### Fermi velocity and density of states near the Fermi level of crystals of two elements

The following table holds calculated values. It gives the Fermi velocity and density of states near the Fermi level for 10 crystals of two elements. The calculations used revPBE in GPAW. Before these calculations, the structures were relaxed with another method. That method was r2SCAN. The column for mean atomic mass needs no calculation. It is taken from the chemical formula.

| crystal | mean Fermi velocity (×10⁵ m/s) | DOS within 0.2 eV of the Fermi level (states/eV per atom) | mean atomic mass (u) |
|---|---|---|---|
| Sr2N (R-3m) | 4.719 | 0.32 | 63.08 |
| WMo (Cmme) | 7.213 | 0.55 | 139.90 |
| Mo2N (R-3m) | 3.950 | 0.58 | 68.64 |
| GaMo3 (Cmmm) | 5.229 | 0.59 | 89.39 |
| NbMo (Cmme) | 6.063 | 0.66 | 94.43 |
| Ta3Ga (Cmmm) | 4.235 | 0.86 | 153.14 |
| V3Ga (Cmmm) | 2.982 | 1.04 | 55.64 |
| Ti3Ga (P4/mmm) | 2.515 | 1.36 | 53.33 |
| TiMo (Cmme) | 2.856 | 1.42 | 71.91 |
| TiMo (CsCl type) | 4.104 | 1.77 | 71.91 |

As a rule, a higher mean atomic mass goes with a higher Fermi velocity in this table. TiMo (Cmme) and Sr2N go against this tendency. The mean atomic mass of TiMo (Cmme) is higher, at 71.91 u against 63.08 u. Yet its Fermi velocity is lower, at 2.856 ×10⁵ m/s against 4.719 ×10⁵ m/s. The 3 crystals that contain titanium have a mean Fermi velocity of 3.158 ×10⁵ m/s. The remaining crystals have a mean of 4.913 ×10⁵ m/s.